**Iron vacancies compared by outward shift of the neighbours and maximum atomic spin moment**

Calculations with PBEsol in the unnamed plane-wave code provided the outward shift of the neighbours and maximum atomic spin moment of 15 iron vacancies, which are summarized in the table below.

\begin{tabular}{lrrrr}
\hline
crystal & crystal structure & defect & mean outward shift of neighbours (Å) & max. spin moment of an atom (μB) \\
\hline
BaFe2As2 & I4/mmm & Fe vacancy, cell of 24 atoms & -0.142 & 0.453 \\
Fe3Sn & Fm-3m & Fe vacancy (next to 4 Fe and 4 Sn), cell of 31 atoms & -0.083 & 2.580 \\
Fe & bcc & Fe vacancy, cell of 31 atoms & -0.061 & 2.257 \\
Fe6PdPt & P4/mmm & Fe vacancy (next to 8 Fe and 4 Pd), cell of 31 atoms & -0.045 & 2.771 \\
FeNi & P4/mmm & Fe vacancy, cell of 31 atoms & -0.028 & 2.705 \\
FeCoB2 & Pmn2\_1 & Fe vacancy, cell of 31 atoms & -0.028 & 1.268 \\
Fe2Ni & Immm & Fe vacancy, cell of 26 atoms & -0.027 & 2.665 \\
Fe6CoPt & R-3m & Fe vacancy (next to 3 Co, 10 Fe and 1 Pt), cell of 31 atoms & -0.021 & 2.742 \\
Fe2Ni3Pt3 & Pmm2 & Fe vacancy (site 1 of 2), cell of 31 atoms & -0.003 & 3.045 \\
LiLa2FeO6 & R-3 & Fe vacancy, cell of 39 atoms & 0.024 & 2.212 \\
LuFe2 & cubic Laves & Fe vacancy, cell of 23 atoms & 0.059 & 1.696 \\
Cr2FeO4 & spinel & Fe vacancy, cell of 27 atoms & 0.093 & 3.239 \\
BiFeO3 & R3c & Fe vacancy, cell of 39 atoms & 0.168 & 3.409 \\
Sr2Fe2Se2OF2 & I4/mmm & Fe vacancy, cell of 35 atoms & 0.170 & 3.235 \\
LuScFe4O8 & C2/m & Fe vacancy (site 1 of 2), cell of 27 atoms & 0.224 & 3.542 \\
\hline
\end{tabular}

The maximum atomic spin moment and the outward shift of the neighbours tend to rise together: a larger maximum atomic spin moment usually comes with a larger outward shift of the neighbours. Against this trend, the Fe vacancy in Fe6PdPt has a larger maximum atomic spin moment than the Fe vacancy in LuFe2 (2.771 μB versus 1.696 μB), and still the outward shift of the neighbours of the Fe vacancy in Fe6PdPt is smaller: -0.045 Å against 0.059 Å. The same kind of deviation is seen between the Fe vacancy in FeNi and the Fe vacancy in LiLa2FeO6. The maximum atomic spin moment of the Fe vacancy in FeNi is larger than that of the Fe vacancy in LiLa2FeO6 (2.705 μB and 2.212 μB), and yet the outward shift of the neighbours of the Fe vacancy in FeNi is smaller, at -0.028 Å against 0.024 Å. Among these crystals, the Fe vacancy in LuScFe4O8 has the largest outward shift of the neighbours (0.224 Å), while the Fe vacancy in BaFe2As2 has the smallest (-0.142 Å). The 5 crystals that contain oxygen have a mean outward shift of the neighbours of 0.136 Å, the others one of -0.038 Å.